**Crystals that contain zinc: elastic constant C44, Poisson's ratio, Young's modulus and volume per atom**

The elastic constant C44, Poisson's ratio, Young's modulus and volume per atom given here for 13 crystals that contain zinc came from PET-OMAD-S calculations run in UPET 0.3.1.

```
crystal    structure  C44 (GPa)  Poisson's ratio  Young's modulus (GPa)  volume per atom (Å³)
Ca2ZnWO6       Fm-3m         40             0.35                    136                11.976
LiZnCu2      Heusler         70             0.39                     63                12.056
LiZn2Au      Heusler         63             0.39                     60                14.277
LaZnGaPt         R3m         26             0.39                     57                20.741
MgZn2CdS4        R3m         20             0.34                     62                21.378
ZnHgS2        P6_3mc         21             0.34                     62                22.087
ZnPbSe2         R-3m         26             0.35                     54                22.909
Zn4Te2SeS       P3m1         21             0.30                     66                24.327
Zn2TeSe          R3m         20             0.30                     64                25.164
Y2ZnSe4       spinel         24             0.33                     58                26.115
Zn4Te3Se        P3m1         20             0.29                     62                26.601
ZnIn4As4S        R3m         21             0.31                     63                26.652
ZnHg5Te6        P31m         12             0.36                     37                33.393
```

The largest volume per atom in the table belonged to ZnHg5Te6 (33.393 Å³), the smallest to Ca2ZnWO6 (11.976 Å³). Where the volume per atom was larger, the elastic constant C44 was mostly lower.

Y2ZnSe4 and MgZn2CdS4 did not fit this. The volume per atom of Y2ZnSe4 was larger (26.115 Å³ against 21.378 Å³), but its elastic constant C44, 24 GPa, was higher than the 20 GPa of MgZn2CdS4. Ca2ZnWO6 and LiZnCu2 had nearly the same volume per atom (11.976 Å³ and 12.056 Å³) but clearly different elastic constants C44 (40 GPa and 70 GPa).